# Results for crystals of space group I4_1/amd: density, minimum direct gap and mean nearest-neighbour distance

This table collects the density, minimum direct gap and mean nearest-neighbour distance of 9 crystals of space group I4_1/amd. The values come from r2SCAN calculations carried out in VASP 6.6.1. Unlike the other columns, the mean atomic mass requires no calculation, only the formula.

| crystal | density (g/cm³) | mean atomic mass (u) | minimum direct gap (eV) | mean nearest-neighbour distance (Å) |
|---|---|---|---|---|
| NaBiTe2 | 6.2 | 122 | 0.626 | 3.1387 |
| SiGe2 | 4.4 | 58 | 0.732 | 2.4082 |
| YAlN2 | 5.0 | 36 | 1.583 | 2.0375 |
| ZrSiS4 | 3.2 | 41 | 2.022 | 2.2058 |
| SrCu2O2 | 5.6 | 49 | 2.137 | 1.9637 |
| HfSnO4 | 7.7 | 60 | 3.166 | 1.9623 |
| HfTiO4 | 6.7 | 48 | 4.046 | 1.8483 |
| CsReO4 | 4.9 | 64 | 4.602 | 1.9672 |
| LiAlO2 | 3.5 | 16 | 7.465 | 1.8934 |

A larger mean nearest-neighbour distance generally goes with a smaller minimum direct gap. The trend does not hold for CsReO4 against HfSnO4. Although CsReO4 has a larger mean nearest-neighbour distance, 1.9672 Å compared with 1.9623 Å, its minimum direct gap of 4.602 eV is larger than the 3.166 eV of HfSnO4. Dividing the table by whether the crystals contain oxygen gives 5 crystals with a mean minimum direct gap of 4.283 eV and a remainder with a mean of 1.241 eV.